## Crystals that contain oxygen: formation energy, minimum direct gap and maximum atomic spin moment

The table below gives the formation energy, minimum direct gap and maximum atomic spin moment of 7 crystals that contain oxygen, calculated with PBE in GPAW 26.7.0.

```
crystal,formation energy (eV/atom),minimum direct gap (eV),max. spin moment of an atom (μB)
HfMnO3 (R-3),-2.529,2.4,4.34
HfMnO3 (R3c),-2.553,2.2,4.27
ZrMnO3 (R-3),-2.522,2.2,4.32
ZnCr2O4 (I4_1/amd),-1.863,1.3,2.63
CaMn2O4 (C2/c),-2.044,1.2,3.36
HfCoO3 (R3c),-2.260,0.4,2.41
ZrCoO3 (R3c),-2.248,0.4,2.40
```

In most cases, a crystal whose maximum atomic spin moment is larger also has a larger minimum direct gap. Compare CaMn2O4 with ZnCr2O4: the maximum atomic spin moment is 3.36 μB for CaMn2O4 and 2.63 μB for ZnCr2O4, so CaMn2O4 has the larger maximum atomic spin moment. Its minimum direct gap, however, is smaller, 1.2 eV against 1.3 eV. Among these crystals, HfMnO3 (R-3) has the largest maximum atomic spin moment (4.34 μB) and ZrCoO3 the smallest (2.40 μB).